We run PBE+D3(BJ) calculations in GPAW on 8 crystals that contain bismuth and collect their formation energy and band gap in the table below. Do not count the mean atomic mass among the results. You can work it out from the formula.

\begin{tabular}{lrrrr}
\hline
crystal & structure & formation energy (eV/atom) & band gap (eV) & mean atomic mass (u) \\
\hline
BiTe & zinc blende & 0.311 & 0.0 & 168.29 \\
AuBiAsI & R3m & 0.011 & 0.1 & 151.94 \\
VBiTe4 & P-6m2 & -0.073 & 0.0 & 128.39 \\
BiSb3Te6 & Pm & -0.145 & 0.0 & 133.99 \\
LiInBi8Te14 & P2/m & -0.276 & 0.0 & 149.17 \\
BiSbTeS2 & P2/m & -0.279 & 0.8 & 104.49 \\
InBi2SbSe6 & Cm & -0.385 & 0.5 & 112.84 \\
Bi4TeSe4O & Cm & -0.431 & 0.2 & 129.54 \\
\hline
\end{tabular}

Split the table in two. The 3 crystals that contain antimony have a mean band gap of 0.4 eV. The others have a mean of 0.1 eV. A rough rule holds in this set. A larger band gap tends to come with a lower mean atomic mass. Treat it as a tendency only. Not every pair follows the trend. For AuBiAsI the band gap is 0.1 eV and the mean atomic mass is 151.94 u. For VBiTe4 they are 0.0 eV and 128.39 u. So AuBiAsI has the larger band gap, but its mean atomic mass is higher.

A word of caution. These calculations do not show whether a crystal can be made. Some of the crystals here exist only on paper.